Computed elastic constant C12, volume per atom and minimum optical phonon frequency of selected crystals of three elements

The elastic constant C12, volume per atom and minimum optical phonon frequency of 8 crystals of three elements were computed with MACE, using MACE-MPA-0, and are shown in the following table.

```
crystal            C12 (GPa)  volume per atom (Å³)  min. optical phonon at Γ (cm⁻¹)
ScAlO3 (R-3c)         391.45                  9.65                             -225
AlCuAg2 (P3m1)         70.38                 15.96                               55
Co2AgSn (F-43m)       137.24                 15.13                               55
Mg2TaPt3 (P4/mmm)      88.78                 16.04                               58
NbAl5Rh4 (P4/mmm)     132.79                 14.13                               74
Hf2CN4 (P-3m1)        140.90                 12.24                              106
Li2LuMg (Heusler)      25.65                 22.24                              130
MgAl2N2 (R-3m)         87.68                 11.24                              147
```

Crystals with a higher elastic constant C12 mostly have a smaller volume per atom. Compare Co2AgSn with MgAl2N2. The elastic constant C12 of Co2AgSn is higher (137.24 GPa against 87.68 GPa), while its volume per atom is larger (15.13 Å³ against 11.24 Å³), contrary to the tendency. The elastic constant C12 ranges from 25.65 GPa for Li2LuMg to 391.45 GPa for ScAlO3. Read the phonon frequencies in the table with care. A negative value denotes an imaginary frequency, and this tells us that the structure is not stable in this form.